# Crystals that contain tantalum: formation energy, mean nearest-neighbour distance and density

This table contains 16 crystals that contain tantalum. Their formation energy, mean nearest-neighbour distance and density were computed with PET-OMat-S in UPET. The mean atomic mass follows from the composition and is therefore not a calculated result. Some of these crystals exist only on paper, and calculations of this kind do not reveal whether all of them can be made.

```
crystal      structure  formation energy (eV/atom)  mean nearest-neighbour distance (Å)  mean atomic mass (u)  density (g/cm³)
TaNbW2           F-43m                      −0.051                                2.809                160.38           15.606
Ta2N             P-31m                      −0.942                                2.157                125.30           15.430
TaNbAs2           Imm2                      −0.591                                2.629                105.92            9.909
TiTaMo4           Amm2                      −0.108                                2.719                102.10           10.491
ZrTa3Si4          Pmm2                      −0.311                                2.670                 93.30            9.287
Ta4NbVC4          C2/m                      −0.588                                2.160                 91.57           12.137
Ti2TaPd3Ge3       Amm2                      −0.567                                2.572                 90.43            9.421
Ta5N6         P6_3/mcm                      −1.189                                2.155                 89.89           13.382
ZrTa4C5           C2/m                      −0.721                                2.237                 87.51           12.598
Ta2Si3Ge          Amm2                      −0.318                                2.708                 86.46            9.459
TaVSe8            P422                      −0.446                                2.593                 86.37            6.491
Ba2ScTaS6          R-3                      −1.677                                2.606                 69.29            4.729
TaCrMo2P4         Pmm2                      −0.654                                2.430                 68.59            7.952
TaNb3C4           R-3m                      −0.553                                2.241                 63.46            9.260
TaNbVC3           Imm2                      −0.507                                2.171                 60.14            9.371
TaV6N7             R-3                      −1.048                                1.999                 41.76            7.562
```

The mean nearest-neighbour distance ranges from 1.999 Å for TaV6N7 to 2.809 Å for TaNbW2. As a rule, crystals whose mean nearest-neighbour distance is larger also have a higher formation energy.

An exception is formed by Ba2ScTaS6 and Ta4NbVC4: Ba2ScTaS6 has the larger mean nearest-neighbour distance (2.606 Å against 2.160 Å), yet its formation energy is lower (−1.677 eV/atom against −0.588 eV/atom). Ta5N6 and TaNbVC3 have nearly the same mean nearest-neighbour distance (2.155 Å and 2.171 Å), but clearly different values of formation energy (−1.189 eV/atom and −0.507 eV/atom).